The table below lists the electron affinity and energy above the bulk of 10 sheets that contain sulfur, all calculated with LDA in GPAW 26.7.0.

```
crystal           form  electron affinity (eV)  energy above the bulk (J/m²)
Al2SeS        2 layers                     4.3                          0.13
GaS           4 layers                     4.3                          0.14
SnS2          4 layers                     5.4                          0.17
Ge2Sb2S5      2 layers                     5.1                          0.19
SnSeS         2 layers                     5.7                          0.20
WS2           2 layers                     4.2                          0.20
HfS2          3 layers                     5.5                          0.20
MoS2          2 layers                     4.5                          0.21
MoSeS     single layer                     4.1                          0.23
PtS2      single layer                     4.8                          0.34
```

We see no clear connection between the electron affinity and the energy above the bulk among these crystals. PtS2 stands out with the highest energy above the bulk, 0.34 J/m², whereas the lowest value, 0.13 J/m², is found for Al2SeS.